Here we turn to 7 crystals of space group P3m1 that contain iodine. Their Poisson's ratio, lattice parameter a and maximum zone-centre phonon frequency without LO shift, as calculated with PET-OMat-S+D3(BJ) in UPET, are listed in the table that follows.

| crystal | Poisson's ratio | a (Å) | max. phonon at Γ, no LO shift (cm⁻¹) |
|---|---|---|---|
| CdPbI4 | 0.2924 | 4.36 | 137.29 |
| ZnPbI4 | 0.3538 | 4.21 | 155.17 |
| ZrPI | 0.2231 | 3.84 | 299.29 |
| Be2BiI | 0.2541 | 4.13 | 501.97 |
| Be2SbI | 0.2293 | 4.04 | 550.96 |
| Be2AsI | 0.2802 | 3.80 | 613.48 |
| Be2PI | 0.2941 | 3.70 | 687.54 |

Of the crystals in the table, Be2PI has the highest maximum zone-centre phonon frequency without LO shift, 687.54 cm⁻¹, and CdPbI4 the lowest, 137.29 cm⁻¹. The table suggests that the maximum zone-centre phonon frequency without LO shift generally runs against the lattice parameter a: crystals whose lattice parameter a is larger mostly have a maximum zone-centre phonon frequency without LO shift that is lower. Be2BiI is one case that doesn't fit. Its lattice parameter a of 4.13 Å is larger than the 3.84 Å of ZrPI. Its maximum zone-centre phonon frequency without LO shift of 501.97 cm⁻¹ is higher than the 299.29 cm⁻¹ of ZrPI.